I calculated the Drude plasma energy, basal-plane product of resistivity and mean free path, electron mean free path at 300 K and c-axis phonon-limited resistivity at 300 K for 17 crystals that contain tungsten with r2SCAN, using the unnamed code, and put the results in the table below.

\begin{tabular}{lrrrr}
\hline
crystal & Drude plasma energy (eV) & basal-plane product of resistivity and mean free path (×10⁻¹⁶ Ω m²) & electron mean free path at 300 K (nm) & c-axis phonon-limited resistivity at 300 K (μΩ cm) \\
\hline
TiNbAlW (P4mm) & 2.71 & 20.9 & 5.1 & 82.86 \\
WMoC2 (P-6m2) & 3.67 & 19.7 & 23.0 & 11.70 \\
TiW2N3 (P-6m2) & 4.17 & 10.7 & 3.5 & 60.78 \\
NbWC2 (P-6m2) & 4.49 & 8.4 & 3.8 & 95.40 \\
Ta2CuW (P4/mmm) & 4.78 & 10.2 & 3.7 & 27.73 \\
AlRh2W (P4/mmm) & 5.36 & 13.5 & 24.2 & 5.77 \\
VWN2 (P-6m2) & 5.39 & 8.3 & 5.4 & 14.27 \\
TaWC (P3m1) & 5.83 & 11.6 & 9.6 & 10.09 \\
TaWMoN3 (R3) & 6.10 & 7.8 & 2.3 & 29.86 \\
VW2N3 (R32) & 6.26 & 7.1 & 4.0 & 15.45 \\
NbW2 (I4/mmm) & 6.92 & 9.1 & 28.0 & 4.25 \\
Ta2WMo3 (P4/mmm) & 7.04 & 8.5 & 21.4 & 4.94 \\
TaW2 (P-3m1) & 7.11 & 9.2 & 22.4 & 4.38 \\
TaW2 (CdI2 type) & 7.17 & 9.1 & 22.4 & 4.38 \\
Rh2WMo (P4/mmm) & 7.23 & 7.1 & 12.5 & 7.82 \\
NbWMo2 (P4/mmm) & 7.56 & 8.1 & 20.5 & 4.25 \\
WMo3 (P4/mmm) & 7.58 & 7.3 & 13.1 & 6.70 \\
\hline
\end{tabular}

Crystals with a higher c-axis phonon-limited resistivity at 300 K mostly have a shorter electron mean free path at 300 K, though not in every case. A case that breaks the pattern is AlRh2W. Its c-axis phonon-limited resistivity at 300 K is higher than that of NbWMo2 (5.77 μΩ cm vs. 4.25 μΩ cm), and still its electron mean free path at 300 K is longer, 24.2 nm against 20.5 nm for NbWMo2. TiNbAlW also goes against the trend when compared with Ta2CuW. Its c-axis phonon-limited resistivity at 300 K is higher at 82.86 μΩ cm against 27.73 μΩ cm, while its electron mean free path at 300 K is longer at 5.1 nm against 3.7 nm. At the top end for electron mean free path at 300 K is NbW2 with 28.0 nm. At the bottom is TaWMoN3 with 2.3 nm.